LDA calculations in Elk supplied the band gaps of the 10 crystals of space group Pm in the following table. The crystal structures had been relaxed beforehand with PBE+D3(BJ). Unlike the other quantities, the mean atomic mass requires no calculation beyond the formula.

```
crystal     band gap (eV)  mean atomic mass (u)
Pt4TeSe6S            0.00                117.82
HfPtSe2S2            0.32                 99.27
TiMoTe2Se2           0.00                 92.83
W3MoSe4S4            0.67                 90.97
Mo4TeSe7             0.61                 88.68
HfSnSe2S2            0.00                 86.54
TaInSe2S2            0.00                 86.31
ZrSnSe2S2            0.00                 72.00
MoSeS                0.64                 68.99
GeSnSe2S2            0.15                 68.90
```

Whether the band gap is high or low tells little about the mean atomic mass of these crystals. Averaged over the 4 crystals that contain molybdenum, the band gap is 0.48 eV, against 0.08 eV for the others.

Band gaps calculated with LDA are usually smaller than measured ones.